The table below lists the density and transverse speed of sound of 8 crystals that contain antimony, all of which were calculated with PET-OMat-S+D3(BJ) in UPET.

| crystal | structure | density (g/cm³) | transverse speed of sound (km/s) |
|---|---|---|---|
| Ga2SbAs | P3m1 | 5.391 | 2.37 |
| Al3GaIn2Sb6 | C2 | 4.976 | 2.20 |
| Al5Ga3Sb8 | Cm | 4.712 | 2.47 |
| In4Sb2AsP | P-42m | 5.425 | 2.02 |
| Al5Sb3Te3 | Pmm2 | 4.410 | 2.22 |
| InSb | zinc blende | 5.581 | 1.49 |
| In7Sb3As3P | P1 | 5.503 | 2.04 |
| Al3In3Sb2As3P | P31m | 4.733 | 2.42 |

Crystals with a higher density tend to have a lower transverse speed of sound, although the trend is not strict. Not all crystals follow the trend, as Al3In3Sb2As3P and Al5Sb3Te3 show. The density is higher for Al3In3Sb2As3P (4.733 g/cm³ versus 4.410 g/cm³), but the transverse speed of sound of Al3In3Sb2As3P, 2.42 km/s, is higher than that of Al5Sb3Te3, 2.22 km/s. The density spans a range from 4.410 g/cm³ for Al5Sb3Te3 up to 5.581 g/cm³ for InSb. The mean density amounts to 4.708 g/cm³ among the 4 crystals that contain aluminium and to 5.475 g/cm³ among the remaining ones.

These results say nothing about whether all of the crystals can be made, and some of them have so far existed only on paper.